Computed maximum atomic spin moment and maximum gap near the Fermi level of point defects in crystals that contain zinc

Listed here are 8 point defects in crystals that contain zinc together with their maximum atomic spin moment and maximum gap near the Fermi level. The calculations used PBEsol+D3(BJ) as implemented in SIESTA. The structures used here had earlier been relaxed with r2SCAN.

```
crystal     crystal structure                                      defect  max. spin moment of an atom (μB)  max. gap near the Fermi level (eV)
MgZn2CdO4                 R3m                Cd vacancy, cell of 31 atoms                             0.526                                0.71
MgZn5O6                  C222  Zn vacancy (site 3 of 3), cell of 23 atoms                             0.392                                1.28
Na2Zn2O3               P2_1/c                Zn vacancy, cell of 27 atoms                             0.325                                1.51
MgZnSe2                  P3m1  Zn vacancy (site 3 of 3), cell of 35 atoms                             0.446                                1.52
Zn4Si3GeN8                 P1                   C-doped, cell of 32 atoms                             0.534                                2.44
ZnSiO3                    R32                Si vacancy, cell of 39 atoms                             0.409                                3.48
Mg4ZnO5                  R-3m                Zn vacancy, cell of 39 atoms                             0.236                                3.76
ZnAl2O4                spinel                Zn vacancy, cell of 27 atoms                             0.451                                3.86
```

The maximum atomic spin moment is largest for C-doped Zn4Si3GeN8 and smallest for the Zn vacancy in Mg4ZnO5, at 0.534 μB and 0.236 μB respectively. Sorting the table by maximum gap near the Fermi level leaves the maximum atomic spin moment without any clear pattern. The maximum gap near the Fermi level barely separates the Zn vacancy in Na2Zn2O3 (1.51 eV) from the Zn vacancy in MgZnSe2 (1.52 eV), whereas the maximum atomic spin moment does: 0.325 μB against 0.446 μB.